Survey of formation energy and band gap across crystals of space group R3

For 11 crystals of space group R3, the formation energy and band gap were calculated with PBEsol using Quantum ESPRESSO, and the results are collected in the table below. The column for mean atomic mass follows from each formula alone and is independent of the calculations.

| crystal | formation energy (eV/atom) | band gap (eV) | mean atomic mass (u) |
|---|---|---|---|
| Pt3RuSi3Ge | -0.473 | 0.0 | 105.40 |
| Li7ZrO6 | -2.129 | 0.0 | 16.84 |
| InCuSn2O6 | -1.429 | 0.0 | 51.18 |
| AlCuSn2O6 | -1.718 | 0.0 | 42.39 |
| Ru4Si3Ge | -0.597 | 0.2 | 70.15 |
| Mg4Si3GeSe12 | -0.560 | 0.3 | 60.09 |
| NaLiTaNbS6 | -1.035 | 1.2 | 49.61 |
| LiV2HO6 | -2.023 | 2.2 | 20.58 |
| Hf2ZnGeO6 | -2.559 | 2.3 | 59.10 |
| MgZnSiSnO6 | -2.154 | 2.6 | 33.25 |
| LiNb2HO6 | -2.256 | 3.0 | 28.98 |

Crystals with a higher formation energy tend, on the whole, to have a higher mean atomic mass as well. An exception is LiV2HO6 compared with Hf2ZnGeO6: although the formation energy of LiV2HO6 is higher (-2.023 eV/atom against -2.559 eV/atom), its mean atomic mass is lower (20.58 u against 59.10 u). In the same way, although the formation energy of Li7ZrO6 (-2.129 eV/atom) is higher than that of LiNb2HO6 (-2.256 eV/atom), the mean atomic mass of Li7ZrO6 (16.84 u) is lower than that of LiNb2HO6 (28.98 u). At -0.473 eV/atom, the formation energy of Pt3RuSi3Ge exceeds that of every other entry, and at -2.559 eV/atom, the formation energy of Hf2ZnGeO6 is below all the rest.